Computed band gap and effective hole mass of crystals of three elements

In SIESTA 5.4.2, we ran PBE calculations on 10 crystals of three elements. The table holds the resulting band gap and effective hole mass. For the structure relaxation, PBEsol was used, which is not the method behind the values shown here.

```
crystal      structure  band gap (eV)  hole mass (mₑ)
LaScO3            P3m1            3.6            2.01
HfSnO4            Cmmm            2.2            1.71
ScNbO4           P-4m2            1.8            1.27
ZrTiO4            R-3m            1.6            0.64
Al2AsP              Cc            1.4            0.29
ZrPtGe    half-Heusler            1.3            0.41
HfSn3O8           R-3m            1.1            1.47
NaLiS3          Cmc2_1            1.0            1.34
Si5Ge6Sn         P-4m2            0.4            0.13
WSnO5               Pm            0.3            2.12
```

With 2.12 mₑ, the effective hole mass of WSnO5 is the largest in this table. The effective hole mass of Si5Ge6Sn, 0.13 mₑ, is the smallest. The band gap and the effective hole mass vary here without any evident relation to each other. Averaged over the 6 crystals that contain oxygen, the effective hole mass comes to 1.54 mₑ. The other crystals average 0.54 mₑ.